Here we collect distance to the site's neighbours and change in volume per atom of 8 bismuth-doped crystals, each value calculated with MACE-MPA-0+D3(BJ) using MACE.

| crystal | crystal structure | defect | mean distance to neighbours (Å) | change in volume (%) |
|---|---|---|---|---|
| Li2TiF6 | P4_2/mnm | Bi-doped, cell of 36 atoms | 2.19 | 6.0 |
| Si3N4 | P31c | Bi-doped, cell of 28 atoms | 2.13 | 5.4 |
| MgZnO2 | P4/mmm | Bi-doped, +3% biaxial strain in the (001) plane, cell of 32 atoms | 2.33 | 3.7 |
| Sr2HfTiO6 | I4/m | Bi-doped, cell of 40 atoms | 2.21 | 2.1 |
| MgCdSe2 | I-42d | Bi-doped, cell of 32 atoms | 2.78 | 2.0 |
| SnC | zinc blende | Bi-doped, cell of 32 atoms | 2.32 | 1.3 |
| Rb2NiTe2 | Immm | Bi-doped, cell of 35 atoms | 2.62 | 0.3 |
| Sb2S3 | Pnma | Bi-doped, cell of 40 atoms | 2.70 | 0.2 |

Bi-doped MgCdSe2 has the largest distance to the site's neighbours in the table, at 2.78 Å, and Bi-doped Si3N4 the smallest, at 2.13 Å. The distance to the site's neighbours and the change in volume per atom tend to move in opposite directions: a larger distance to the site's neighbours usually comes with a smaller change in volume per atom. Bi-doped MgCdSe2 and Bi-doped Rb2NiTe2 do not fit the tendency. With the larger distance to the site's neighbours (2.78 Å against 2.62 Å), Bi-doped MgCdSe2 still has the larger change in volume per atom (2.0 % against 0.3 %).